**Mean nearest-neighbour distance and density of crystals that contain selenium**

For 13 crystals that contain selenium, the mean nearest-neighbour distance and density were calculated with CP2K at the rev-vdW-DF2 level and are given in the table. The mean atomic mass depends only on the formula and is therefore not a calculated result.

| crystal | structure | mean nearest-neighbour distance (Å) | mean atomic mass (u) | density (g/cm³) |
|---|---|---|---|---|
| Sn2Pb2TeSe2S | P4/mmm | 3.041 | 121.18 | 6.66 |
| W3MoSe8 | Pmm2 | 2.551 | 106.60 | 8.42 |
| TaInSe4 | P-6m2 | 2.701 | 101.94 | 6.96 |
| WMo3Se8 | Pmm2 | 2.552 | 91.95 | 7.26 |
| TaSnSe2S2 | Pm | 2.537 | 86.95 | 5.92 |
| HfSnSe2S2 | P2/m | 2.621 | 86.54 | 5.84 |
| GaGe2SbSe5 | P3m1 | 2.759 | 81.29 | 5.60 |
| Zr4Se7S | Pm | 2.673 | 79.15 | 5.20 |
| Zn3SnSe4 | P4/mmm | 2.657 | 78.84 | 6.04 |
| NbSeS | R3m | 2.523 | 67.98 | 5.47 |
| SiSe2 | C222_1 | 2.315 | 62.01 | 3.62 |
| NaLiSc2Se4 | P4/mmm | 2.693 | 54.47 | 4.30 |
| TiSeS | P-6m2 | 2.512 | 52.97 | 4.30 |

There is a tendency for the mean atomic mass to be higher in crystals whose density is higher. WMo3Se8 has a higher density than Sn2Pb2TeSe2S (7.26 g/cm³ against 6.66 g/cm³), but its mean atomic mass is lower (91.95 u against 121.18 u).

The lower density of Sn2Pb2TeSe2S compared with WMo3Se8 follows from the room its atoms occupy, 30.2 Å³ per atom against 21.0 Å³. This outweighs their higher mean mass. The density is highest for W3MoSe8 (8.42 g/cm³) and lowest for SiSe2 (3.62 g/cm³).